Strontium-doped crystals that contain oxygen, distance to the site's neighbours, change in volume per atom and substitution energy

Below are 11 strontium-doped crystals that contain oxygen with their distance to the site's neighbours, change in volume per atom and substitution energy. I computed every value in the unnamed code at the PBEsol level.

| crystal | crystal structure | defect | mean distance to neighbours (Å) | change in volume (%) | substitution energy (eV) |
|---|---|---|---|---|---|
| BaCaTi2O6 | Amm2 | Sr-doped, cell of 40 atoms | 2.7759 | −2.197 | −0.21 |
| BaTiO3 | P4mm | Sr-doped, cell of 40 atoms | 2.7824 | −0.828 | −0.10 |
| LaScO3 | Pnma | Sr-doped, cell of 40 atoms | 2.6777 | 0.149 | 3.66 |
| Ca2NbBiO6 | Amm2 | Sr-doped, cell of 40 atoms | 2.4886 | 0.545 | 0.00 |
| LaN3O6 | R3m | Sr-doped, cell of 50 atoms | 2.6465 | 0.749 | 2.44 |
| CaCu2O3 | Pmmn | Sr-doped, cell of 48 atoms | 2.5059 | 1.411 | 0.35 |
| LaYO3 | R32 | Sr-doped, cell of 30 atoms | 2.5156 | 1.670 | 3.98 |
| YTaO4 | P2/c | Sr-doped, cell of 24 atoms | 2.4893 | 3.175 | 4.46 |
| Ba2ScNbO6 | Fm-3m | Sr-doped, cell of 40 atoms | 2.3123 | 4.093 | 5.83 |
| MgVO2 | C2/m | Sr-doped, cell of 32 atoms | 2.3157 | 4.523 | 1.56 |
| PbTiO3 | P4mm | Sr-doped, cell of 40 atoms | 2.3688 | 9.177 | 5.40 |

Crystals with a larger change in volume per atom mostly have a higher substitution energy as well. This does not hold for Sr-doped CaCu2O3 and Sr-doped LaScO3: Sr-doped CaCu2O3 has the larger change in volume per atom of the two, 1.411 % against 0.149 %, and still the lower substitution energy, 0.35 eV against 3.66 eV. Sr-doped MgVO2 and Sr-doped LaYO3 also go against the tendency. Sr-doped MgVO2 has the larger change in volume per atom (4.523 % against 1.670 %), yet its substitution energy of 1.56 eV is lower than that of Sr-doped LaYO3, which is 3.98 eV. The substitution energy ranges from −0.21 eV for Sr-doped BaCaTi2O6 up to 5.83 eV for Sr-doped Ba2ScNbO6. The 3 crystals that contain calcium have a mean substitution energy of 0.05 eV, the others one of 3.40 eV.